## Birefringence and volume per atom of crystals of space group P4mm

Here are 6 crystals of space group P4mm. The columns show birefringence and volume per atom. These are calculated values. The method is PBEsol, and the program is VASP 6.6.1.

```
crystal    birefringence, extraordinary less ordinary index  volume per atom (Å³)
BaTi2PbO6                                            −0.142                  12.5
TiSnO3                                               −0.026                  12.9
HfTiPb2O6                                            −0.082                  13.3
CsRbICl                                              −0.010                  46.8
SrTi2GeO6                                            −0.110                  12.8
SrTi2PbO6                                            −0.118                  12.1
```

The birefringence tends to follow the volume per atom. Crystals whose volume per atom is larger mostly have a birefringence that is higher. Not every pair fits. BaTi2PbO6 has the larger volume per atom, 12.5 Å³ compared with 12.1 Å³ for SrTi2PbO6. Its birefringence, -0.142, is lower than the -0.118 of SrTi2PbO6.

TiSnO3 and SrTi2GeO6 have nearly the same volume per atom: 12.9 Å³ and 12.8 Å³. Their birefringence differs clearly: -0.026 and -0.110. Among these crystals, CsRbICl has the largest volume per atom. SrTi2PbO6 has the smallest one. Group the crystals by whether they contain lead. The 3 that do average 12.6 Å³ in volume per atom. The others average 24.2 Å³.

These calculations do not show whether every crystal here can be made. Some exist only on paper.